# Results for crystals that contain gallium: minimum direct gap and volume per atom

For 13 crystals that contain gallium, the minimum direct gap and volume per atom were calculated in VASP with SCAN, and the table collects the results. The mean atomic mass needed no calculation beyond the formula.

| crystal | structure | minimum direct gap (eV) | volume per atom (Å³) | mean atomic mass (u) |
|---|---|---|---|---|
| CsGaF4 | I-4m2 | 6.5 | 19.4 | 46 |
| Al6GaInN8 | C2/m | 3.8 | 9.0 | 29 |
| ScGaN2 | P3m1 | 2.6 | 12.9 | 36 |
| GaAlP2 | R3m | 2.2 | 20.3 | 40 |
| GaN | zinc blende | 2.0 | 11.4 | 42 |
| Al3Ga2P5 | I-4m2 | 1.9 | 20.3 | 38 |
| AlGaInP3 | Imm2 | 1.8 | 21.9 | 51 |
| GaAlAs2 | P-4m2 | 1.4 | 22.8 | 62 |
| GaIn2P3 | I-4m2 | 1.2 | 23.7 | 65 |
| GaBP2 | P-4m2 | 1.0 | 15.6 | 36 |
| GaSbN2 | P3m1 | 0.7 | 16.3 | 55 |
| Ga3Sb2P | Imm2 | 0.3 | 25.5 | 81 |
| AlGa2In3As6 | P31m | 0.2 | 25.5 | 80 |

Where the minimum direct gap was larger, the mean atomic mass was usually lower. CsGaF4 and GaBP2 went against this. CsGaF4 had the larger minimum direct gap, 6.5 eV against 1.0 eV, but its mean atomic mass, 46 u, was higher than the 36 u of GaBP2. CsGaF4 had the largest minimum direct gap, 6.5 eV, and AlGa2In3As6 the smallest, 0.2 eV.